## Crystals of space group Immm: Debye temperature, lattice parameter b and band gap

This table holds calculated values of Debye temperature, lattice parameter b and band gap for 6 crystals of space group Immm. The calculations used PBEsol and were run in GPAW 26.7.0.

```
crystal,elastic Debye temperature (K),b (Å),band gap (eV)
LuTa2AlO8,493,6.5180,2.47
Li9BiSb2,319,6.5596,0.59
Li9Bi2Sb,287,6.6136,0.49
Cs2PtS2,183,7.3651,1.13
Ge3Se2S,365,5.4904,0.00
Si2GeSnO8,789,6.1666,2.41
```

- The lattice parameter b and the Debye temperature tend to move in opposite directions. Where the lattice parameter b is larger, the Debye temperature is mostly lower.
- An exception appears between LuTa2AlO8 (lattice parameter b 6.5180 Å, Debye temperature 493 K) and Ge3Se2S (lattice parameter b 5.4904 Å, Debye temperature 365 K). The lattice parameter b is larger for LuTa2AlO8, but its Debye temperature is higher.
- The Debye temperature is highest for Si2GeSnO8 at 789 K and lowest for Cs2PtS2 at 183 K.